Calculated density and formation energy of crystals of space group P3m1 that contain nitrogen

The table below lists the density and formation energy of 8 crystals of space group P3m1 that contain nitrogen, calculated with PET-OMAD-S in UPET.

| crystal | density (g/cm³) | formation energy (eV/atom) |
|---|---|---|
| GaB3Sb2N2 | 5.86 | 0.3784 |
| Ga2In3BN6 | 6.39 | -0.1011 |
| Al3Ga5As5N3 | 4.88 | -0.2573 |
| In3P2N | 5.31 | 0.0072 |
| ScGaBN3 | 4.43 | -0.7594 |
| Al3Ga2InN6 | 5.01 | -0.8959 |
| ScAlN2 | 3.39 | -1.5459 |
| GaBSbN3 | 6.17 | 0.0544 |

In most cases, the crystal with the higher formation energy also has the higher density. An example that does not fit is GaB3Sb2N2, whose formation energy (0.3784 eV/atom) is higher than that of Ga2In3BN6 (-0.1011 eV/atom), although its density (5.86 g/cm³) is lower than that of Ga2In3BN6 (6.39 g/cm³). Ga2In3BN6 has the highest density in the table, 6.39 g/cm³, and ScAlN2 the lowest, 3.39 g/cm³. Averaged over the 3 crystals that contain aluminium, the density is 4.43 g/cm³. For the rest it is 5.63 g/cm³. The calculations do not establish that all of these crystals can be made, and a few of them exist only on paper.